Calculated values only: density and volume per atom of 11 crystals of space group Pnnm, obtained with SevenNet at the SevenNet-0 level. No calculation lies behind the mean atomic mass. It is fixed by the composition in the formula.

```
crystal    density (g/cm³)  volume per atom (Å³)  mean atomic mass (u)
CaI2                  3.79                 42.93                    98
Ca3In2As4             4.53                 26.43                    72
MoSb2                 8.11                 23.17                   113
FeTe2                 8.09                 21.29                   104
FeSb2                 8.11                 20.43                   100
FeSe2                 7.08                 16.70                    71
FeAs2                 7.42                 15.34                    69
FeS2                  4.90                 13.56                    40
FeP2                  5.13                 12.71                    39
PtO2                 11.12                 11.30                    76
Nb2CN                 7.86                 11.19                    53
```

- The volume per atom ranges from 11.19 Å³ for Nb2CN to 42.93 Å³ for CaI2.
- In general, mean atomic mass and volume per atom go up together here, with a few departures.
- Not every pair fits. FeSb2 has 100 u for the mean atomic mass and Ca3In2As4 has 72 u, but the volume per atom of FeSb2 (20.43 Å³) is smaller than that of Ca3In2As4 (26.43 Å³).